## Crystals of space group P-3m1: calculated band gap, c-axis phonon-limited hole mobility at 300 K and lattice parameter a

This table holds the band gap, c-axis phonon-limited hole mobility at 300 K and lattice parameter a that I calculated for 6 crystals of space group P-3m1. The calculations were done with r2SCAN in VASP. The mobility also draws on other calculations: HSE06 bands from VASP, and GGA electron–phonon couplings from Quantum ESPRESSO.

```json
[
  {"crystal": "SrZn2As2", "band gap (eV)": 0.71, "c-axis phonon-limited hole mobility at 300 K (cm²/(V s))": 142, "a (Å)": 4.22},
  {"crystal": "SrMg2Sb2", "band gap (eV)": 1.33, "c-axis phonon-limited hole mobility at 300 K (cm²/(V s))": 127, "a (Å)": 4.72},
  {"crystal": "SrZn2P2", "band gap (eV)": 1.09, "c-axis phonon-limited hole mobility at 300 K (cm²/(V s))": 104, "a (Å)": 4.08},
  {"crystal": "SrMg2As2", "band gap (eV)": 1.72, "c-axis phonon-limited hole mobility at 300 K (cm²/(V s))": 65, "a (Å)": 4.41},
  {"crystal": "SrZn2N2", "band gap (eV)": 0.94, "c-axis phonon-limited hole mobility at 300 K (cm²/(V s))": 37, "a (Å)": 3.53},
  {"crystal": "Ti2CN4", "band gap (eV)": 1.13, "c-axis phonon-limited hole mobility at 300 K (cm²/(V s))": 34, "a (Å)": 3.30}
]
```

In most cases I see a larger lattice parameter a go along with a higher c-axis phonon-limited hole mobility at 300 K. This does not hold for SrZn2As2 and SrMg2Sb2. Although SrZn2As2 has the higher c-axis phonon-limited hole mobility at 300 K (142 cm²/(V s) against 127 cm²/(V s)), its lattice parameter a of 4.22 Å is smaller than that of SrMg2Sb2, 4.72 Å.

For the series SrZn2N2 37 cm²/(V s), SrZn2P2 104 cm²/(V s), SrZn2As2 142 cm²/(V s), in which one element moves down its group, I find that the c-axis phonon-limited hole mobility at 300 K increases steadily. The largest value of c-axis phonon-limited hole mobility at 300 K in this set, 142 cm²/(V s), is that of SrZn2As2. The smallest, 34 cm²/(V s), is that of Ti2CN4.